## Table of effective electron mass and minimum direct gap, crystals of four elements

Calculated effective electron mass and minimum direct gap for 9 crystals of four elements follow. Method: vdW-DF-cx, program: SIESTA. Before this step, each structure was relaxed with rev-vdW-DF2. The mass column is derived from the formula alone.

\begin{tabular}{lrrr}
\hline
crystal & mean atomic mass (u) & electron mass (mₑ) & minimum direct gap (eV) \\
\hline
VPb3PO8 (R3m) & 64 & 1.03 & 3.2 \\
Pb3AsPO8 (R3m) & 66 & 0.59 & 3.1 \\
NbPb3PO8 (R3m) & 67 & 0.65 & 2.9 \\
TaPb3PO8 (R3m) & 74 & 0.64 & 2.8 \\
MgGe2Sn3O6 (P4mm) & 52 & 0.46 & 1.9 \\
SnPbSeS (Pm) & 109 & 0.20 & 0.9 \\
WMoTe3S (Pmc2\_1) & 116 & 0.57 & 0.8 \\
W2Mo2Te7Se (P3m1) & 128 & 0.52 & 0.7 \\
ScGe2SbTe5 (P3m1) & 106 & 0.31 & 0.4 \\
\hline
\end{tabular}

As a rule, the minimum direct gap is larger in crystals whose effective electron mass is larger. WMoTe3S and MgGe2Sn3O6 go against this tendency. WMoTe3S has the larger effective electron mass (0.57 mₑ against 0.46 mₑ), yet its minimum direct gap is smaller: 0.8 eV against 1.9 eV. Effective electron mass ranges from 0.20 mₑ for SnPbSeS to 1.03 mₑ for VPb3PO8. The 4 crystals that contain phosphorus have a mean effective electron mass of 0.73 mₑ. The others average 0.41 mₑ. Replacing one element by the next heavier one in its group lowers effective electron mass each time: VPb3PO8 1.03 mₑ, NbPb3PO8 0.65 mₑ, TaPb3PO8 0.64 mₑ.